### Films that contain selenium: minimum direct gap and mean nearest-neighbour distance

The table lists the minimum direct gap and mean nearest-neighbour distance of 9 films that contain selenium. All values were calculated with PBEsol in the unnamed code.

| crystal | crystal structure | film | minimum direct gap (eV) | mean nearest-neighbour distance (Å) |
|---|---|---|---|---|
| ZnSe(11-20) | R3m | 10.0 Å | 1.90 | 2.3961 |
| Zn4CdTeSe4(11-20) | R3m | 4.1 Å | 2.32 | 2.4097 |
| MgZnSe2(11-20) | R3m | 6.1 Å | 2.27 | 2.4297 |
| ZnHgSe2(100) | Pna2_1 | 10.7 Å | 0.85 | 2.4501 |
| Ga2HgSe2(010) | C2/m | 5.6 Å | 0.74 | 2.5218 |
| InCdAgSe3(010) | Cm | 6.4 Å | 1.10 | 2.5562 |
| CdHg2Se2S(100) | Cmc2_1 | 19.2 Å | 0.44 | 2.5631 |
| Hg2TeSe(11-20) | P3m1 | 8.9 Å | 0.76 | 2.6474 |
| Pb2SeS(110) | P2/m | 11.0 Å | 0.65 | 2.7871 |

Sorting by minimum direct gap roughly sorts by mean nearest-neighbour distance in the opposite direction. The match is not exact. Zn4CdTeSe4(11-20) and ZnSe(11-20) do not fit the tendency. The minimum direct gap is 2.32 eV for Zn4CdTeSe4(11-20) and 1.90 eV for ZnSe(11-20). The mean nearest-neighbour distance is 2.4097 Å for Zn4CdTeSe4(11-20) and 2.3961 Å for ZnSe(11-20), so the mean nearest-neighbour distance of Zn4CdTeSe4(11-20) is larger. Of all entries, Pb2SeS(110) shows the largest mean nearest-neighbour distance (2.7871 Å). The smallest mean nearest-neighbour distance belongs to ZnSe(11-20) (2.3961 Å).